For 16 sheets that contain selenium I calculated the minimum direct gap, electron affinity and ionisation energy with PBE0@PBE, using GPAW, and collected the results in the table below. Before these calculations, the structures had been relaxed with a different method, r2SCAN+D3(BJ).

\begin{tabular}{lrrrr}
\hline
crystal & form & minimum direct gap (eV) & electron affinity (eV) & ionisation energy (eV) \\
\hline
AlSe & 4 layers & 3.558 & 2.96 & 5.644 \\
WSe2 & 2 layers & 2.662 & 3.04 & 5.574 \\
InSe & single layer & 3.346 & 3.11 & 6.138 \\
GaSe & 2 layers & 3.047 & 3.22 & 6.239 \\
As2Se3 & 3 layers & 3.120 & 3.28 & 6.186 \\
Hf3Se5S & single layer & 3.169 & 4.24 & 6.469 \\
ZrHf4Se10 & single layer & 2.856 & 4.30 & 6.366 \\
HfSeS & turned 180°, Se over Hf & 3.287 & 4.32 & 6.615 \\
ZrHf3Se8 & single layer & 2.098 & 4.33 & 6.370 \\
Hf2Se3S & single layer & 2.241 & 4.34 & 6.487 \\
HfSe2 & 4 layers & 3.074 & 4.38 & 6.348 \\
Zr2Hf3SeS9 & single layer & 2.783 & 4.39 & 7.108 \\
Hf2SeS3 & single layer & 2.594 & 4.41 & 6.910 \\
Zr2Se3S & single layer & 2.230 & 4.43 & 6.567 \\
Sn2Se3S & 2 layers & 2.245 & 4.71 & 6.873 \\
Bi2Se3 & 3 layers & 1.415 & 4.73 & 6.148 \\
\hline
\end{tabular}

Of all the entries, Bi2Se3 has the smallest minimum direct gap (1.415 eV), while AlSe has the largest (3.558 eV). There is a general tendency for the minimum direct gap to be smaller when the electron affinity is larger, but it is a tendency, not a strict rule.

For HfSeS and WSe2, the electron affinity is 4.32 eV and 3.04 eV, and the minimum direct gap is 3.287 eV and 2.662 eV. Here the crystal with the larger electron affinity has the larger minimum direct gap, against the tendency. With an electron affinity of 4.32 eV for HfSeS and 4.33 eV for ZrHf3Se8, the two are close in that respect, yet the minimum direct gap is quite different (3.287 eV versus 2.098 eV).